The table below lists the shear modulus and formation energy of 14 crystals of space group I4mm, calculated with PBEsol in VASP. The results said nothing about whether all of these crystals could be made. Several were purely hypothetical.

```
crystal      shear modulus (GPa)  formation energy (eV/atom)
ZrHf2C2N                   199.3                      -1.363
ZrHf2CN2                   188.8                      -1.698
ZrHf3Si4S4                  94.9                      -1.275
ZrIrSi3                     35.7                      -0.600
BaSr2CaSb2O                 23.6                      -1.610
YNbPd                       36.1                      -0.176
LaGa3Pt                     38.2                      -0.849
K4Mg4Sb3P                   15.8                      -0.594
MnFeCo                      93.7                       0.082
Cs2TeICl5                    5.9                      -1.315
AlFeMo                     114.0                      -0.240
CsRb3I2Br2                   8.0                      -1.733
LaIrSi3                     71.3                      -0.920
SrMg2AlIn                   12.1                      -0.218
```

The formation energy did not follow the shear modulus in any evident way. Similar shear modulus did not mean similar formation energy here: ZrHf3Si4S4 and MnFeCo had 94.9 GPa and 93.7 GPa, but -1.275 eV/atom and 0.082 eV/atom.